For 11 crystals that contain niobium, the table gives the formation energies as calculated with LDA in VASP. The mean atomic mass requires no calculation of the crystal. It follows from the formula alone.

```
crystal              mean atomic mass (u)  formation energy (eV/atom)
NbPbS2 (P6_3/mmc)                    91.1                       -1.07
Ba2LaNbO6 (Fm-3m)                    60.2                       -3.37
Nb2WMo3 (P3m1)                      109.6                       -0.07
NbMoO4 (P-42_1m)                     42.1                       -2.66
Na2Li2TaNb3O12 (R3)                  35.6                       -2.93
LaYNb2O8 (C2)                        45.1                       -3.57
Nb4AsP3 (Cm)                         67.4                       -1.02
NaLiTaNbO6 (R3)                      40.0                       -2.96
NbW2MoSi8 (P2/m)                     65.1                       -0.50
Nb6AlAu (Pm-3)                       97.7                       -0.16
TaNbW2S8 (Cmmm)                      74.8                       -0.85
```

The highest formation energy in the table belongs to Nb2WMo3, the lowest formation energy to LaYNb2O8. As a tendency, the mean atomic mass is higher in those crystals whose formation energy is higher. The tendency does not hold for Na2Li2TaNb3O12 and LaYNb2O8. Although Na2Li2TaNb3O12 has a higher formation energy (-2.93 eV/atom, compared with -3.57 eV/atom), its mean atomic mass is lower: 35.6 u against 45.1 u. These calculations leave open whether all the crystals can be made, and a number of them exist only on paper.